### A comparison of crystals that contain oxygen by maximum atomic spin moments

For this report I calculated the maximum atomic spin moments of 9 crystals that contain oxygen with r2SCAN+rVV10, using the unnamed code, and the results are collected in the table. The atomic positions and cell shapes come from a relaxation that I had done before with r2SCAN. The mean atomic mass in the table is not a result of my calculations. It follows directly from the formula of each crystal.

```
crystal	structure	max. spin moment of an atom (μB)	mean atomic mass (u)
SrRuO3	cubic perovskite	1.16	47.34
LaScFeBiO6	R3	3.86	54.47
MnHO2	Pmn2_1	3.31	21.99
TiNiO3	R-3	1.63	30.91
NaMnPO4	Pnma	4.18	24.70
FeSbO4	I-4m2	3.84	40.27
Sr2NiTeO6	I4/m	1.67	45.75
LiNiP2O7	C2	0.98	21.78
NbNiO4	P2/c	0.89	35.93
```

- I found the largest maximum atomic spin moment for NaMnPO4, at 4.18 μB, while the smallest belongs to NbNiO4, at 0.89 μB.
- The mean atomic mass and the maximum atomic spin moment do not seem to be related in any clear way here.
- I split the table into the 4 crystals that contain nickel and the rest. The first group has a mean maximum atomic spin moment of 1.29 μB, the second one of 3.27 μB.